## Log entry: work function and density of states near the Fermi level of films with (11-20) faces

The numbers in this table are calculated, not measured: work function and density of states near the Fermi level for 8 films with (11-20) faces, from WC runs in SIESTA 5.4.2. The structures used here were relaxed with r2SCAN first.

| crystal | crystal structure | film | work function (eV) | DOS within 0.2 eV of the Fermi level (states/eV per atom) |
|---|---|---|---|---|
| Lu(11-20) | hcp | 5.2 Å | 2.363 | 1.81 |
| TiSe(11-20) | NiAs type | 6.7 Å | 3.990 | 0.75 |
| AlCu(11-20) | R-3m | 4.1 Å | 4.331 | 0.61 |
| TiMoC2(11-20) | R-3m | 7.6 Å | 3.884 | 0.58 |
| TaNbC2(11-20) | R-3m | 4.7 Å | 3.938 | 0.57 |
| CuAg(11-20) | R-3m | 5.5 Å | 4.158 | 0.39 |
| Al3NiPt(11-20) | P3m1 | 6.2 Å | 4.521 | 0.38 |
| Ca2N(11-20) | R-3m | 3.6 Å | 0.784 | 0.27 |

Lu(11-20) comes out with the highest density of states near the Fermi level, 1.81 states/eV per atom. The lowest density of states near the Fermi level belongs to Ca2N(11-20), at 0.27 states/eV per atom. Work function and density of states near the Fermi level look unrelated in this set, at least as far as we can tell from the table.